## Results for crystals of two elements: density and volume per atom

For 9 crystals of two elements, the density and volume per atom were calculated with RPBE+D3 using VASP. The results are tabulated below.

| crystal | density (g/cm³) | volume per atom (Å³) |
|---|---|---|
| TaN (NiAs type) | 15.0 | 10.8 |
| Au2Pb (cubic Laves) | 14.5 | 22.9 |
| Cu3Au (Cu3Au type) | 12.0 | 13.5 |
| PtS2 (CdI2 type) | 8.2 | 17.6 |
| PbSe (rock salt) | 7.8 | 30.5 |
| GaAs (zinc blende) | 5.1 | 23.4 |
| BeTe (zinc blende) | 5.1 | 22.4 |
| CrBr2 (C2/m) | 4.2 | 27.7 |
| BN (R3m) | 2.3 | 9.0 |

PbSe had the largest volume per atom, at 30.5 Å³, and BN the smallest, at 9.0 Å³. The density and the volume per atom showed no evident connection across these crystals. Density in g/cm³ was computed as 1.6605 times the ratio of mean atomic mass (u) to volume per atom (Å³).